This table lists the change in volume per atom and distance to the site's neighbours of 10 point defects in crystals that contain zinc, as calculated with PBEsol in VASP.

```
crystal   crystal structure                                           defect  change in volume (%)  mean distance to neighbours (Å)
ZnO                    Imm2   25% N, −4.5% biaxial strain in the (110) plane                -0.236                           1.9101
ZnCdO2                 P3m1  25% N, −2.4% biaxial strain in the (0001) plane                 0.868                           2.1160
Mg3ZnO4               Pm-3m                       Li-doped, cell of 64 atoms                -0.668                           2.1506
MgZn3O4                Amm2                       Bi-doped, cell of 32 atoms                 3.175                           2.2431
ZnCO3                  R-3c                       In-doped, cell of 40 atoms                 3.936                           2.2937
ZnIn2S4              spinel                       Cu-doped, cell of 28 atoms                -0.942                           2.3030
Zn4SeS3                Pmm2                       As-doped, cell of 32 atoms                 0.015                           2.3872
ZnCd4Te5                R3m                       As-doped, cell of 30 atoms                -1.619                           2.5303
Zn4HgS5                 R3m                                           20% Cl                 5.754                           2.5709
KZnF3      cubic perovskite                       Ba-doped, cell of 40 atoms                 3.158                           2.8119
```

The largest change in volume per atom in the table belongs to Zn4HgS5 with 20% Cl (5.754 %), the smallest to As-doped ZnCd4Te5 (-1.619 %). Distance to the site's neighbours shows no clear dependence on change in volume per atom here. Close in change in volume per atom (3.175 % and 3.158 %), Bi-doped MgZn3O4 and Ba-doped KZnF3 are clearly apart in distance to the site's neighbours (2.2431 Å and 2.8119 Å).